Calculated effective electron mass, minimum direct gap and effective hole mass for crystals that contain cadmium

Below are 13 crystals that contain cadmium with their effective electron mass, minimum direct gap and effective hole mass. All values were calculated in VASP at the PBEsol level.

| crystal | electron mass (mₑ) | minimum direct gap (eV) | hole mass (mₑ) |
|---|---|---|---|
| Cd4TeSe3 (Cm) | 0.046 | 0.3 | 0.1 |
| CdPb3Se4 (R-3m) | 0.121 | 0.3 | 0.2 |
| CdPb3Se3S (R3m) | 0.122 | 0.3 | 0.2 |
| CdSnP2 (I-42d) | 0.038 | 0.4 | 0.1 |
| Cd7Se2S5 (R3m) | 0.086 | 0.5 | 0.3 |
| Mg3Cd3Te4S2 (Pm) | 0.149 | 0.8 | 0.3 |
| ZnCd5SeS5 (P2) | 0.108 | 1.0 | 0.3 |
| Mg4Cd4Se3S5 (R3m) | 0.170 | 1.0 | 0.4 |
| Cd2SiSnP4 (I-4) | 0.110 | 1.2 | 0.3 |
| CdF2 (P3_121) | 0.339 | 2.1 | 1.7 |
| CrCdO4 (I4_1/amd) | 9.003 | 2.1 | 2.8 |
| CdPbSb4O12 (P-31m) | 0.318 | 2.3 | 1.4 |
| ZrCdO3 (R3c) | 0.409 | 2.6 | 2.3 |

Averaged over the 3 crystals that contain oxygen, the effective hole mass is 2.2 mₑ. The remaining crystals average 0.4 mₑ. The effective hole mass broadly follows the minimum direct gap: a larger minimum direct gap usually comes with a larger effective hole mass. CdSnP2 goes against this: its minimum direct gap is larger than that of CdPb3Se4 (0.4 eV against 0.3 eV), yet its effective hole mass of 0.1 mₑ is smaller than the 0.2 mₑ of CdPb3Se4.